I run SCAN+rVV10 calculations in VASP 6.6.1 for 8 crystals of three elements, and the table shows the resulting band gap and effective electron mass. These values use structures that I first relax with HSE06. The mean atomic mass is not a calculated result. It follows from the formula alone.

| crystal | band gap (eV) | mean atomic mass (u) | electron mass (mₑ) |
|---|---|---|---|
| Sr2MgSb2 (Cmc2_1) | 1.174 | 88.6 | 0.30 |
| Ba2MgAs2 (Cmc2_1) | 1.186 | 89.8 | 0.43 |
| MgHgS2 (Cm) | 1.358 | 72.3 | 0.19 |
| Si3GeC2 (Cmc2_1) | 1.367 | 30.2 | 0.30 |
| Ca2PtO4 (Pbam) | 1.517 | 48.5 | 0.92 |
| Bi2SeO6 (Ccce) | 2.591 | 65.9 | 0.47 |
| YVO4 (I4_1/amd) | 3.384 | 34.0 | 1.15 |
| MgCN2 (R-3m) | 4.377 | 16.1 | 0.92 |

YVO4 has the largest effective electron mass in the table, 1.15 mₑ, and MgHgS2 the smallest, 0.19 mₑ. As a rule, though not a strict one, a crystal with a larger effective electron mass also has a larger band gap. Compare Sr2MgSb2 with MgHgS2. The effective electron mass is 0.30 mₑ for Sr2MgSb2 and 0.19 mₑ for MgHgS2. The band gap is 1.174 eV and 1.358 eV. So Sr2MgSb2 has the larger effective electron mass and yet the smaller band gap. The mean effective electron mass is 0.85 mₑ among the crystals that contain oxygen (there are 3) and 0.43 mₑ among the others.